### Results for crystals of space group P-3m1 that contain magnesium: volume per atom, elastic constant C33 and shear modulus

The table lists volume per atom, elastic constant C33 and shear modulus for 7 crystals of space group P-3m1 that contain magnesium, calculated with PET-OMat-S in UPET.

| crystal | volume per atom (Å³) | C33 (GPa) | shear modulus (GPa) |
|---|---|---|---|
| LiMg2 | 21.7 | 52.0 | 16 |
| Mg3P2 | 19.6 | 95.1 | 26 |
| MgPb2SeS2 | 24.7 | 98.1 | 30 |
| Mg3As2 | 21.6 | 78.2 | 22 |
| Mg3Sb2 | 26.5 | 67.4 | 14 |
| MgPb2Se2S | 25.9 | 83.4 | 26 |
| Mg3Bi2 | 28.7 | 64.3 | 12 |

The highest shear modulus in the table belongs to MgPb2SeS2 (30 GPa), the lowest to Mg3Bi2 (12 GPa). On the whole, elastic constant C33 follows shear modulus. Entries with a higher shear modulus mostly show a higher elastic constant C33. Compare LiMg2 (shear modulus 16 GPa, elastic constant C33 52.0 GPa) with Mg3Sb2 (shear modulus 14 GPa, elastic constant C33 67.4 GPa). Here the crystal with the higher shear modulus has the lower elastic constant C33.